**Crystals that contain nitrogen: elastic constant C33 and density**

Here are elastic constant C33 and density for 7 crystals that contain nitrogen. Every value was calculated with MACE-MPA-0+D3(BJ), using MACE.

\begin{tabular}{lrrr}
\hline
crystal & structure & C33 (GPa) & density (g/cm³) \\
\hline
B6PN5 & P-6m2 & 67.1 & 2.351 \\
AlNO4 & P3\_121 & 218.8 & 2.897 \\
ScAl5N6 & R32 & 284.4 & 3.574 \\
MgGeN2 & P3m1 & 281.9 & 4.258 \\
Ga6As5N & P3m1 & 143.7 & 5.329 \\
InSiCN & P3m1 & 364.9 & 5.624 \\
ScGa5N6 & R3 & 297.6 & 5.632 \\
\hline
\end{tabular}

The highest density in the table belongs to ScGa5N6 at 5.632 g/cm³, and the lowest to B6PN5 at 2.351 g/cm³. Mostly, the crystals with a higher density also show a higher elastic constant C33. Compare Ga6As5N with ScAl5N6: Ga6As5N has the higher density, 5.329 g/cm³ against 3.574 g/cm³, while its elastic constant C33 of 143.7 GPa is lower than the 284.4 GPa of ScAl5N6.